Maximum atomic spin moment and density of states near the Fermi level across point defects in crystals that contain bismuth

Below are 9 point defects in crystals that contain bismuth. The maximum atomic spin moment and density of states near the Fermi level in the table come from PBEsol calculations run in the unnamed code.

```
crystal     crystal structure                                      defect  max. spin moment of an atom (μB)  DOS within 0.4 eV of the Fermi level (states/eV per atom)
RuBi6O12                  R-3                Bi vacancy, cell of 37 atoms                              0.00                                                      0.289
RbFe2Bi2               I4/mmm                                      25% Sb                              2.22                                                      0.533
GaFe6Bi                 P-6m2  Fe vacancy (site 1 of 2), cell of 23 atoms                              2.32                                                      0.821
Ba3FeBi2O9              P-3m1            O interstitial, cell of 31 atoms                              2.47                                                      0.218
In2Ni6BiSb               Pmm2                                    8.33% Mn                              2.48                                                      0.652
Ba2FeBiO6               Fm-3m                 O vacancy, cell of 29 atoms                              2.84                                                      0.349
Ba2Mn2Bi2O           P6_3/mmc                                    8.33% Ga                              3.51                                                      0.382
TiFe2BiO6                  R3                  Co-doped, cell of 40 atoms                              3.52                                                      0.514
Gd2BiO2                I4/mmm                                       10% F                              6.83                                                      0.313
```

Of all entries, the Fe vacancy in GaFe6Bi has the highest density of states near the Fermi level (0.821 states/eV per atom), while the density of states near the Fermi level of the O interstitial in Ba3FeBi2O9 is lowest (0.218 states/eV per atom). There is no clear trend between the density of states near the Fermi level and the maximum atomic spin moment here. For the 6 crystals that contain oxygen, the mean density of states near the Fermi level comes to 0.344 states/eV per atom, compared with 0.669 states/eV per atom for all other entries.